The values in the table were not taken from experiment but calculated with r2SCAN in the unnamed code: they gave the mean nearest-neighbour distance, effective hole mass and density of 13 crystals of four elements.

| crystal | structure | mean nearest-neighbour distance (Å) | hole mass (mₑ) | density (g/cm³) |
|---|---|---|---|---|
| YSc3AlN5 | R3m | 2.2314 | 0.4 | 4.677 |
| Li2YSbSe4 | P2/m | 2.8416 | 0.3 | 4.823 |
| Mg2ZnCdO4 | Pmm2 | 2.1244 | 1.3 | 5.768 |
| Sc3AlGaN5 | Cmcm | 2.1194 | 0.3 | 4.769 |
| YAlGa6N8 | C2/m | 2.0414 | 0.4 | 6.694 |
| LuYAl2O6 | Pmma | 1.9497 | 1.1 | 6.861 |
| Cs3Sn2PbBr9 | P-3m1 | 3.1608 | 0.1 | 4.290 |
| Ga2Cu2Te3S | C2 | 2.4128 | 0.2 | 5.678 |
| Zr3TiNi4Ge4 | P-43m | 2.4915 | 0.6 | 7.198 |
| CsKSn4Cl10 | I422 | 2.7352 | 1.7 | 3.453 |
| Mg2Ge2Sb3P | C2 | 2.5157 | 0.2 | 4.260 |
| ZrHf2SnO8 | I-42m | 2.0308 | 1.6 | 8.526 |
| Ba2Sr2P2O | I4/mmm | 2.8125 | 0.4 | 4.391 |

The highest density in the table belonged to ZrHf2SnO8, at 8.526 g/cm³, while CsKSn4Cl10 had the lowest density, at 3.453 g/cm³. As a rule, though not without exceptions, the crystals with the higher density were those with the smaller mean nearest-neighbour distance. Comparing Zr3TiNi4Ge4 with Sc3AlGaN5 gave a counterexample. The density of Zr3TiNi4Ge4, 7.198 g/cm³, was higher than that of Sc3AlGaN5, 4.769 g/cm³, whereas its mean nearest-neighbour distance, 2.4915 Å, was larger than the 2.1194 Å found for Sc3AlGaN5. We split the table into the 4 crystals that contain oxygen and the others. The mean density was 6.386 g/cm³ for the first group and 5.094 g/cm³ for the second. Nearly equal densities did not mean similar mean nearest-neighbour distances: Cs3Sn2PbBr9 and Mg2Ge2Sb3P, at 4.290 g/cm³ and 4.260 g/cm³, had mean nearest-neighbour distances of 3.1608 Å and 2.5157 Å.